VASP 6.6.1 was used to compute the volume per atom and density of 10 crystals of the NiAs type with LAK. The table collects the results. One column needs no calculation. The mean atomic mass comes straight from the formula.

| crystal | volume per atom (Å³) | mean atomic mass (u) | density (g/cm³) |
|---|---|---|---|
| TaN | 10.903 | 97 | 14.845 |
| PtSn | 21.087 | 157 | 12.355 |
| RhB | 10.395 | 57 | 9.082 |
| NiSb | 18.140 | 90 | 8.259 |
| InN | 13.390 | 64 | 7.988 |
| CuSn | 19.765 | 91 | 7.656 |
| MoP | 14.777 | 63 | 7.132 |
| CoB | 8.214 | 35 | 7.049 |
| GeTe | 29.083 | 100 | 5.716 |
| ZrS | 18.312 | 62 | 5.590 |

The volume per atom ranges from 8.214 Å³ for CoB up to 29.083 Å³ for GeTe. As a rule, the mean atomic mass goes up with the volume per atom. It is a tendency, not a law. Not every crystal fits. ZrS has a larger volume per atom than TaN, 18.312 Å³ against 10.903 Å³. Yet its mean atomic mass is lower, 62 u against 97 u.